**Results for crystals of space group P2_12_12: minimum optical phonon frequency, maximum zone-centre phonon frequency without LO shift, density and band gap**

For 6 crystals of space group P2_12_12, the minimum optical phonon frequency, maximum zone-centre phonon frequency without LO shift, density and band gap were calculated with PBEsol using VASP 6.6.1, and the results are collected in the table below.

| crystal | min. optical phonon at Γ (cm⁻¹) | max. phonon at Γ, no LO shift (cm⁻¹) | density (g/cm³) | band gap (eV) |
|---|---|---|---|---|
| SiGeO4 | 233.96 | 840 | 5.39 | 3.3 |
| HfGeO4 | 102.84 | 770 | 8.20 | 3.1 |
| HfTiO4 | 110.45 | 792 | 7.24 | 2.7 |
| SnSiO4 | 169.88 | 794 | 5.99 | 2.5 |
| NbAlO4 | 132.85 | 821 | 5.02 | 2.3 |
| NaAgH2O2 | 46.04 | 3460 | 4.28 | 1.4 |

- If the crystals are compared in pairs, the one with the higher density usually has the lower maximum zone-centre phonon frequency without LO shift.
- SiGeO4 and NbAlO4 go against this tendency. The density is higher for SiGeO4 (5.39 g/cm³) than for NbAlO4 (5.02 g/cm³), whereas the maximum zone-centre phonon frequency without LO shift of SiGeO4, 840 cm⁻¹, is higher than that of NbAlO4, 821 cm⁻¹.
- Of the crystals in the table, HfGeO4 has the highest density (8.20 g/cm³) and NaAgH2O2 the lowest density (4.28 g/cm³).